# Calculated density, minimum optical phonon frequency and band gap of crystals that contain chlorine

Calculated density, minimum optical phonon frequency and band gap for 10 crystals that contain chlorine are given in the table. The calculations used PBEsol as implemented in GPAW.

| crystal | structure | density (g/cm³) | min. optical phonon at Γ (cm⁻¹) | band gap (eV) |
|---|---|---|---|---|
| CsCuICl | P4/mmm | 3.853 | -129.71 | 0.35 |
| Ag2ICl | P3m1 | 5.303 | 13.77 | 0.80 |
| Tl3Br2Cl | P-6m2 | 6.655 | 25.10 | 1.64 |
| Cu2ICl | P3m1 | 5.287 | 27.04 | 0.43 |
| Cd2PCl | P3m1 | 4.467 | 31.88 | 0.00 |
| AuCl | I4_1/amd | 7.819 | 32.19 | 1.39 |
| Cs2NaCl3 | P-3m1 | 3.235 | 42.87 | 4.65 |
| Mg2SbCl | R3m | 3.405 | 58.95 | 0.56 |
| Ca2AsCl | R-3m | 3.068 | 84.36 | 1.22 |
| K2BrCl | R-3m | 2.482 | 86.60 | 4.54 |

The highest density in the table belongs to AuCl (7.819 g/cm³), and the lowest to K2BrCl (2.482 g/cm³). As a rule, though not without exceptions, a higher density goes together with a lower minimum optical phonon frequency in this table. An exception is AuCl: its density (7.819 g/cm³) is higher than that of CsCuICl (3.853 g/cm³), yet its minimum optical phonon frequency (32.19 cm⁻¹) is higher than that of CsCuICl (-129.71 cm⁻¹). In the table above, negative phonon frequencies denote imaginary frequencies. An imaginary frequency indicates that the structure is not stable in this form.